### Results for films that contain tungsten: density of states near the Fermi level and work function

We calculated the density of states near the Fermi level and work function of 11 films that contain tungsten with PBEsol as implemented in GPAW, and the values are collected in the table.

```json
[
  {"crystal": "RuWO4(010)", "crystal structure": "Cmmm", "film": "6.8 Å", "DOS within 0.2 eV of the Fermi level (states/eV per atom)": 0.55, "work function (eV)": 5.508},
  {"crystal": "IrW(100)", "crystal structure": "–", "film": "11 Å, Ir at the surface", "DOS within 0.2 eV of the Fermi level (states/eV per atom)": 0.71, "work function (eV)": 5.135},
  {"crystal": "WMoSi4(110)", "crystal structure": "C2/m", "film": "8.9 Å", "DOS within 0.2 eV of the Fermi level (states/eV per atom)": 0.47, "work function (eV)": 5.021},
  {"crystal": "WGe2(100)", "crystal structure": "I4/mmm", "film": "14.9 Å", "DOS within 0.2 eV of the Fermi level (states/eV per atom)": 0.48, "work function (eV)": 4.840},
  {"crystal": "W3SbP2(11-20)", "crystal structure": "–", "film": "10 Å, Sb at the surface", "DOS within 0.2 eV of the Fermi level (states/eV per atom)": 0.64, "work function (eV)": 4.580},
  {"crystal": "TiWSi4(110)", "crystal structure": "F222", "film": "8.1 Å", "DOS within 0.2 eV of the Fermi level (states/eV per atom)": 0.49, "work function (eV)": 4.362},
  {"crystal": "WMo4C5(010)", "crystal structure": "Amm2", "film": "21.7 Å", "DOS within 0.2 eV of the Fermi level (states/eV per atom)": 0.32, "work function (eV)": 4.308},
  {"crystal": "W3Mo2(100)", "crystal structure": "C2/m", "film": "10.6 Å", "DOS within 0.2 eV of the Fermi level (states/eV per atom)": 0.71, "work function (eV)": 4.222},
  {"crystal": "InW(110)", "crystal structure": "–", "film": "9 Å, In at the surface", "DOS within 0.2 eV of the Fermi level (states/eV per atom)": 0.82, "work function (eV)": 4.022},
  {"crystal": "Ta7Nb2W5(100)", "crystal structure": "–", "film": "11 Å, Nb at the surface", "DOS within 0.2 eV of the Fermi level (states/eV per atom)": 1.16, "work function (eV)": 3.985},
  {"crystal": "Zr3VW2C6(11-20)", "crystal structure": "–", "film": "9 Å, V at the surface", "DOS within 0.2 eV of the Fermi level (states/eV per atom)": 0.37, "work function (eV)": 3.509}
]
```

The density of states near the Fermi level ranged from 0.32 states/eV per atom for WMo4C5(010) to 1.16 states/eV per atom for Ta7Nb2W5(100). The density of states near the Fermi level and the work function did not show any consistent trend with respect to each other in this set.